This section records the surface energy, density of states near the Fermi level and work function calculated for 13 films with (110) faces that contain copper. All values came from PBEsol calculations carried out in Quantum ESPRESSO 7.5.

| crystal | crystal structure | film | surface energy (J/m²) | DOS within 0.2 eV of the Fermi level (states/eV per atom) | work function (eV) |
|---|---|---|---|---|---|
| YCu(110) | CsCl type | 7.3 Å | 1.235 | 0.865 | 3.24 |
| TiNbCu4(110) | Amm2 | 7.7 Å | 2.208 | 0.778 | 3.94 |
| In4Cu(110) | Ccce | 11.0 Å | 0.653 | 0.386 | 4.13 |
| Ti2CuAu(110) | P4mm | 6.8 Å | 1.899 | 1.042 | 4.45 |
| CoCuAg2(110) | P4mm | 7.7 Å | 1.382 | 0.766 | 4.49 |
| AlCu(110) | P4/mmm | 11.8 Å | 1.285 | 0.345 | 4.54 |
| CuAu2Sn(110) | P4mm | 7.5 Å | 0.688 | 0.365 | 4.67 |
| ZnCu(110) | CsCl type | 12.3 Å | 1.372 | 0.294 | 4.75 |
| Al2CuRu(110) | P4/mmm | 6.4 Å | 1.853 | 0.439 | 4.81 |
| Al2CuRh(110) | P4/mmm | 4.2 Å | 1.673 | 0.585 | 4.82 |
| AlCu2Au(110) | Pmmm | 6.6 Å | 1.163 | 0.361 | 4.88 |
| NiCu(110) | P4/mmm | 10.5 Å | 2.310 | 1.609 | 5.00 |
| CoNiCu(110) | Imm2 | 10.1 Å | 2.089 | 1.090 | 5.11 |

On the whole, where the density of states near the Fermi level was higher, the surface energy was higher too. This tendency did not hold for YCu(110) and Al2CuRu(110). Although YCu(110) had the higher density of states near the Fermi level (0.865 states/eV per atom against 0.439 states/eV per atom), its surface energy of 1.235 J/m² was lower than the 1.853 J/m² of Al2CuRu(110). The tendency was likewise broken by In4Cu(110) relative to ZnCu(110). With 0.386 states/eV per atom, the density of states near the Fermi level of In4Cu(110) was higher than the 0.294 states/eV per atom of ZnCu(110), whereas the surface energy of In4Cu(110) was lower, at 0.653 J/m² compared with 1.372 J/m².